Table of work function and density of states near the Fermi level for films that contain bismuth

This table holds calculated work function and density of states near the Fermi level for 12 films that contain bismuth. The method is r2SCAN, the unnamed program. Relaxation of the structures was done separately, with PBEsol.

```
crystal	crystal structure	film	work function (eV)	DOS within 0.2 eV of the Fermi level (states/eV per atom)
In5Bi2P3(100)	I-4m2	6.6 Å	4.514	0.13
Ti3Nb3Bi2(10-10)	R32	4.3 Å	3.839	1.00
Ni4BiAs3(100)	Imm2	3.7 Å	4.593	0.47
LaBi2(110)	Cmce	9.2 Å	3.489	0.79
Ni3Sn2Bi2(110)	C2/m	11.6 Å	4.380	0.44
Nb10Bi6As9P5(010)	–	8 Å, Bi at the surface	4.254	0.46
SnBi(001)	Cmce	9.7 Å	4.070	0.51
NiBiP(100)	Pca2_1	12.0 Å	4.237	0.36
PtBi2(001)	Pa-3	6.7 Å	4.282	0.28
CaMnBi2(100)	P4/nmm	4.5 Å	3.780	0.50
PtBi(11-20)	NiAs type	8.7 Å	4.317	0.48
GeBi2Te2Se2(10-11)	R-3m	7.1 Å	4.886	0.37
```

As a rule, where the density of states near the Fermi level is higher, the work function is smaller. Exceptions exist. For Ni4BiAs3(100), the density of states near the Fermi level is 0.47 states/eV per atom and the work function 4.593 eV, for NiBiP(100) they are 0.36 states/eV per atom and 4.237 eV, so the density of states near the Fermi level of Ni4BiAs3(100) is higher while its work function is larger. The highest density of states near the Fermi level in the table belongs to Ti3Nb3Bi2(10-10), 1.00 states/eV per atom, the lowest to In5Bi2P3(100), 0.13 states/eV per atom.